### The band gap and effective electron mass of single layers that contain sulfur

Calculations with TPSS in VASP provide the band gap and effective electron mass of the 6 single layers that contain sulfur gathered in the table below. The crystal structures used here had been relaxed beforehand with r2SCAN.

```
crystal        band gap (eV)  electron mass (mₑ)
Al2In2SeS3               2.3                0.81
Al3GaIn4Se2S6            2.2                0.33
AlGaIn2SeS3              2.2                0.27
AlGa3In4Se2S6            2.1                0.24
Ga2In2SeS3               2.0                0.22
BiSbS3                   0.9                0.21
```

Among these crystals the effective electron mass is largest for Al2In2SeS3, at 0.81 mₑ, and smallest for BiSbS3, at 0.21 mₑ. Comparing the band gap with the effective electron mass, one finds that the two mostly rise together, a larger band gap going with a larger effective electron mass in most of the table.